What follows is a table of 6 point defects in crystals that contain nitrogen. For each, the substitution energy, maximum gap near the Fermi level and maximum atomic spin moment come from calculations with PBE, carried out in ABINIT.

| crystal | crystal structure | defect | substitution energy (eV) | max. gap near the Fermi level (eV) | max. spin moment of an atom (μB) |
|---|---|---|---|---|---|
| Sc2AlInN4 | C2/m | Pb-doped, cell of 32 atoms | 7.382 | 0.7 | 0.12 |
| LiSi2N3 | Cmc2_1 | Sb-doped, cell of 36 atoms | 6.562 | 1.9 | 0.29 |
| BN | wurtzite | Ti-doped, cell of 48 atoms | 5.448 | 3.0 | 0.76 |
| AlGa2N3 | P3m1 | Hg-doped, cell of 24 atoms | 4.879 | 1.0 | 0.26 |
| Si5GeN8 | Pm | C-doped, cell of 28 atoms | 3.033 | 2.1 | 0.54 |
| Zr3Si3N8 | R3 | B-doped, cell of 28 atoms | 1.535 | 1.9 | 0.49 |

Of all the crystals in the table, Ti-doped BN has the largest maximum gap near the Fermi level, at 3.0 eV, and Pb-doped Sc2AlInN4 has the smallest, at 0.7 eV. The maximum gap near the Fermi level and the maximum atomic spin moment are broadly linked, in that crystals with a larger maximum gap near the Fermi level mostly show a larger maximum atomic spin moment. Each defect here is neutral, and its energy is defined with respect to the pure elements, with which atoms are exchanged.